Calculated minimum direct gap and ionisation energy for films with (100) faces

Unnamed-code calculations with r2SCAN gave the minimum direct gap and ionisation energy of the 19 films with (100) faces set out in the table.

| crystal | crystal structure | film | minimum direct gap (eV) | ionisation energy (eV) |
|---|---|---|---|---|
| Ga2AgAsSe2(100) | I-4m2 | 4.0 Å | 0.37 | 4.54 |
| CdAg2SiS4(100) | I-42m | 8.3 Å | 0.69 | 5.98 |
| Sr2ZnCu2S2O2(100) | I4/mmm | 7.9 Å | 1.10 | 4.17 |
| GaIn4As5(100) | Imm2 | 8.6 Å | 1.24 | 5.16 |
| Ga2In3As5(100) | Imm2 | 8.4 Å | 1.34 | 5.19 |
| Si3Ge(100) | C2 | 6.7 Å, H-capped | 1.37 | 4.48 |
| CdSn2O3(100) | C2/m | 9.1 Å | 1.80 | 4.57 |
| ZnCd2Se2S(100) | I-4m2 | 10.5 Å | 1.83 | 5.94 |
| Zn2CdTe3(100) | I-4m2 | 8.8 Å | 2.06 | 5.44 |
| ZnGeO3(100) | Pnma | 5.1 Å | 2.09 | 6.61 |
| SiGe2Sn(100) | Pmn2_1 | 4.1 Å, H-capped | 2.21 | 5.09 |
| ZnAlNO(100) | Pca2_1 | 11.0 Å | 2.23 | 5.66 |
| KLaTi2O6(100) | I-42m | 10.9 Å | 2.80 | 6.41 |
| V2O5(100) | Pmmn | 3.5 Å | 2.93 | 8.03 |
| LaTaSiGeO8(100) | I-4m2 | 6.9 Å | 3.45 | 7.35 |
| BaZrO3(100) | I4/mcm | 11.9 Å | 4.11 | 6.16 |
| Al2O3(100) | C2/m | 5.8 Å | 5.21 | 7.31 |
| ScPO4(100) | I-4 | 5.7 Å | 5.41 | 8.07 |
| KAlClF3(100) | – | 7 Å, Cl at the surface | 5.98 | 8.07 |

The minimum direct gap is largest for KAlClF3(100) (5.98 eV) and smallest for Ga2AgAsSe2(100) (0.37 eV). Taken across the table, the crystals with the higher ionisation energy mostly show the larger minimum direct gap too. It does not hold for CdAg2SiS4(100) against SiGe2Sn(100): ionisation energy 5.98 eV against 5.09 eV, but minimum direct gap 0.69 eV against 2.21 eV, so the minimum direct gap of CdAg2SiS4(100) is smaller. Although the ionisation energy of V2O5(100) (8.03 eV) is close to that of ScPO4(100) (8.07 eV), the minimum direct gap is quite different, 2.93 eV for V2O5(100) and 5.41 eV for ScPO4(100).